Crystals of space group P-4m2 compared by minimum direct gap and formation energy

Here are 6 crystals of space group P-4m2. Their minimum direct gap and formation energy were calculated with rev-vdW-DF2 in CP2K. The mean atomic mass needs no calculation, just the formula.

| crystal | minimum direct gap (eV) | mean atomic mass (u) | formation energy (eV/atom) |
|---|---|---|---|
| LiInTe2 | 0.731 | 94.24 | −0.5907 |
| ZnCdSe2 | 0.562 | 83.93 | −0.6182 |
| Al2Ga2SbAs3 | 0.495 | 67.49 | −0.3049 |
| SnC3 | 0.599 | 38.69 | 1.5461 |
| GeC3 | 1.485 | 27.17 | 0.8724 |
| SiC3 | 1.994 | 16.03 | 0.3980 |

- The formation energy ranges from −0.6182 eV/atom for ZnCdSe2 to 1.5461 eV/atom for SnC3.
- Crystals with a higher mean atomic mass mostly have a lower formation energy.
- SnC3 breaks the pattern relative to SiC3, with a higher mean atomic mass (38.69 u vs 16.03 u) but a higher formation energy (1.5461 eV/atom vs 0.3980 eV/atom).
- The formation energy averages 0.9388 eV/atom over the 3 crystals that contain carbon and −0.5046 eV/atom over the rest.
- Going down the group (SiC3 0.3980 eV/atom, GeC3 0.8724 eV/atom, SnC3 1.5461 eV/atom), the formation energy rises at each step.